# Crystals that contain indium, calculated band gaps

Calculated with PBE+D3 in PySCF 2.15.1: band gaps for 11 crystals that contain indium. The input structures are PBEsol relaxed structures. The mean atomic mass is fixed by the formula and is not a result of the runs.

```json
[
  {"crystal": "In2SbAs", "structure": "P-4m2", "band gap (eV)": 0.0, "mean atomic mass (u)": 106.6},
  {"crystal": "AlIn6Sb4P3", "structure": "R3m", "band gap (eV)": 0.0, "mean atomic mass (u)": 92.6},
  {"crystal": "In3SbAs2", "structure": "P3m1", "band gap (eV)": 0.0, "mean atomic mass (u)": 102.7},
  {"crystal": "In2CuPS2", "structure": "I-4m2", "band gap (eV)": 0.0, "mean atomic mass (u)": 64.7},
  {"crystal": "Al2Ga3InSb6", "structure": "P3m1", "band gap (eV)": 0.0, "mean atomic mass (u)": 92.4},
  {"crystal": "Al2Ga3InAs6", "structure": "P3m1", "band gap (eV)": 0.2, "mean atomic mass (u)": 69.0},
  {"crystal": "Al2GaIn3Sb6", "structure": "P-4m2", "band gap (eV)": 0.3, "mean atomic mass (u)": 99.9},
  {"crystal": "Al2GaIn3As6", "structure": "P-4m2", "band gap (eV)": 0.4, "mean atomic mass (u)": 76.5},
  {"crystal": "Al2Ga3InP6", "structure": "P3m1", "band gap (eV)": 1.2, "mean atomic mass (u)": 47.0},
  {"crystal": "AlInP2", "structure": "P-4m2", "band gap (eV)": 1.7, "mean atomic mass (u)": 50.9},
  {"crystal": "Al2GaInN4", "structure": "P-42m", "band gap (eV)": 2.0, "mean atomic mass (u)": 36.8}
]
```

- Mean atomic mass tends to be lower where band gap is larger.
- Al2GaIn3Sb6 and In2CuPS2 go against this: Al2GaIn3Sb6 has the larger band gap (0.3 eV against 0.0 eV) but the higher mean atomic mass (99.9 u against 64.7 u).
- In the series Al2Ga3InP6 1.2 eV, Al2Ga3InAs6 0.2 eV, Al2Ga3InSb6 0.0 eV, one element moves down its group and band gap decreases at every step.